### A table of crystals of three elements with their density, transverse speed of sound, shear modulus and volume per atom

The table below lists the density, transverse speed of sound, shear modulus and volume per atom of 9 crystals of three elements, all calculated with PET-MAD-S 1.6 in UPET.

```
crystal   structure  density (g/cm³)  transverse speed of sound (km/s)  shear modulus (GPa)  volume per atom (Å³)
TiWC2          Pmm2           10.075                               4.1                171.0                10.537
Hf3CN2         C2/m           13.341                               3.4                156.3                11.938
SiSn3C4       P-43m            6.203                               4.1                103.7                14.465
SrSeO3       P2_1/m            4.652                               2.5                 29.0                15.320
Ti2NbAl9       C2/m            3.809                               4.9                 91.1                15.673
ZrAlAu         Imma            9.737                               2.7                 70.5                17.917
OsBiP        Pmn2_1           12.321                               2.8                 97.2                19.326
Mg6SbAs3         Cm            3.618                               2.5                 23.2                22.597
HgCdSe2       P-4m2            6.668                               1.4                 13.7                29.322
```

Reading down the transverse speed of sound column, Ti2NbAl9 has the highest value at 4.9 km/s, and HgCdSe2 has the lowest at 1.4 km/s. As a rule, transverse speed of sound and shear modulus move together in this table. A higher transverse speed of sound tends to come with a higher shear modulus, though not in every case. Compare Ti2NbAl9 and Hf3CN2. Ti2NbAl9 has the higher transverse speed of sound, 4.9 km/s against 3.4 km/s. But its shear modulus, 91.1 GPa, is lower than the 156.3 GPa of Hf3CN2.